**Table of calculated Poisson's ratio, elastic constant C33, mean nearest-neighbour distance and density: crystals of two elements**

Below are 6 crystals of two elements, each with its Poisson's ratio, elastic constant C33, mean nearest-neighbour distance and density as calculated with GFN1-xTB in tblite.

```
crystal	Poisson's ratio	C33 (GPa)	mean nearest-neighbour distance (Å)	density (g/cm³)
SiSn2 (P3m1)	0.3603	93	2.63	4.938
GeSn (P-3m1)	0.3907	112	2.61	5.564
GaAs (wurtzite)	0.2714	116	2.50	4.990
Si9Sn (R3m)	0.2875	156	2.43	2.704
InAs (wurtzite)	0.3782	91	2.63	5.601
SiGe (P-3m1)	0.2924	154	2.45	3.622
```

Where the elastic constant C33 is higher, the mean nearest-neighbour distance is mostly smaller.